## Table of densities of states near the Fermi level for crystals that contain indium

For 13 crystals that contain indium I computed the densities of states near the Fermi level using r2SCAN as implemented in VASP 6.6.1. The values are collected below. The mean atomic mass is determined by the formula and is not a computed result.

```
crystal            mean atomic mass (u)  DOS within 0.2 eV of the Fermi level (states/eV per atom)
AlInFe4B4 (Cmmm)                   40.8                                                      0.170
Li3In2 (R-3m)                      50.1                                                      0.199
Cr3InN (Pm-3m)                     57.0                                                      0.985
In2PN (P3m1)                       68.7                                                      0.093
InS (Pnma)                         73.4                                                      0.189
InCu5Sn2 (Pmm2)                    83.7                                                      0.279
Nb8In (I4/mmm)                     95.3                                                      0.989
In2Cu (CdI2 type)                  97.7                                                      0.337
In4BiSbP2 (Cm)                    106.5                                                      0.052
In5Sb4P (R3m)                     109.2                                                      0.038
InAuO (Cmme)                      109.3                                                      0.068
In3Pd2 (P-3m1)                    111.5                                                      0.274
InCd2Pd (F-43m)                   111.5                                                      0.230
```

As far as I can tell, the density of states near the Fermi level and the mean atomic mass vary independently in this table. Cr3InN and Nb8In are almost equal in density of states near the Fermi level, at 0.985 states/eV per atom and 0.989 states/eV per atom. Their mean atomic masses, 57.0 u and 95.3 u, are not. The density of states near the Fermi level ranges from 0.038 states/eV per atom for In5Sb4P to 0.989 states/eV per atom for Nb8In.